Worked example: band gap and volume per atom of crystals that contain gallium

The band gap and volume per atom of 7 crystals that contain gallium were calculated with PBE+D3(BJ). The program was SIESTA. The results are in the table. The mean atomic mass needs no calculation of the crystal. The formula is enough.

\begin{tabular}{lrrrr}
\hline
crystal & structure & mean atomic mass (u) & band gap (eV) & volume per atom (Å³) \\
\hline
Ga3InAs4 & Cm & 78.0 & 0.0 & 24.800 \\
ZnGa2Se4 & I-42m & 74.4 & 1.1 & 24.097 \\
GaAl3As4 & P-43m & 56.3 & 1.2 & 23.200 \\
Al2Ga2AsP3 & Fmm2 & 45.2 & 1.4 & 21.091 \\
Ga2O3 & R-3c & 37.5 & 2.3 & 10.048 \\
LuAlGa2O6 & Cm & 43.7 & 2.6 & 11.704 \\
LuAl2GaO6 & C2/m & 39.5 & 3.2 & 11.663 \\
\hline
\end{tabular}

The band gap ranges from 0.0 eV for Ga3InAs4 to 3.2 eV for LuAl2GaO6. Crystals with a larger volume per atom mostly have a smaller band gap.

Not every pair follows the trend. Take LuAlGa2O6 and Ga2O3, with a volume per atom of 11.704 Å³ and 10.048 Å³. The band gap values are 2.6 eV and 2.3 eV. So the band gap of LuAlGa2O6 is larger, against the trend. Take the 3 crystals that contain oxygen. Their band gap is 2.7 eV on average. The remaining crystals average 0.9 eV.

Band gaps calculated with PBE+D3(BJ) are usually smaller than measured ones.